### Calculated formation energy, mean nearest-neighbour distance and band gap for crystals that contain scandium

The table below lists the formation energy, mean nearest-neighbour distance and band gap of 15 crystals that contain scandium, all calculated with PBE in VASP.

| crystal | structure | formation energy (eV/atom) | mean nearest-neighbour distance (Å) | band gap (eV) |
|---|---|---|---|---|
| Sc2CdSi2O8 | P-3c1 | -2.7556 | 1.743 | 3.7 |
| LiScAs2O7 | C2 | -1.9409 | 1.775 | 3.5 |
| ScTi2TaO8 | I-4 | -3.0489 | 1.899 | 2.9 |
| ScZn4InO7 | P6_3/mmc | -1.8239 | 2.012 | 1.2 |
| YScInN3 | Pmmm | -1.0568 | 2.329 | 1.0 |
| YSc3In2N6 | Cm | -1.0995 | 2.262 | 1.0 |
| YScAl2N4 | R-3m | -1.3443 | 2.172 | 0.6 |
| ScGa2As3 | Cm | -0.4619 | 2.518 | 0.5 |
| ScAg3Bi2Se6 | P-3m1 | -0.5133 | 2.868 | 0.5 |
| Y2Sc3Al2N7 | Imm2 | -1.4969 | 2.181 | 0.5 |
| Sc4CN3 | Pm-3m | -1.4675 | 2.280 | 0.0 |
| Sc6In2CN | Fm-3m | -0.9211 | 2.441 | 0.0 |
| Sr2ScBiO6 | P4/mmm | -2.3391 | 2.220 | 0.0 |
| ScNbTe2 | P-3m1 | -0.6089 | 2.864 | 0.0 |
| Ca4ScNbSe8 | C2/m | -1.4170 | 2.690 | 0.0 |

- Going up in mean nearest-neighbour distance, the formation energy mostly goes up as well: a larger mean nearest-neighbour distance tends to come with a higher formation energy.
- Ca4ScNbSe8 and YScInN3 go against it. The mean nearest-neighbour distance of Ca4ScNbSe8 is larger than that of YScInN3 (2.690 Å and 2.329 Å), but the formation energy of Ca4ScNbSe8 is lower: -1.4170 eV/atom compared with -1.0568 eV/atom.
- The 5 crystals that contain oxygen have a mean formation energy of -2.3817 eV/atom. The rest come to -1.0387 eV/atom.
- YSc3In2N6 and Sr2ScBiO6 have nearly the same mean nearest-neighbour distance (2.262 Å and 2.220 Å), but clearly different values of formation energy: -1.0995 eV/atom and -2.3391 eV/atom.

Calculations of this kind can't show whether all of these crystals can be made. A few of them exist only on paper so far.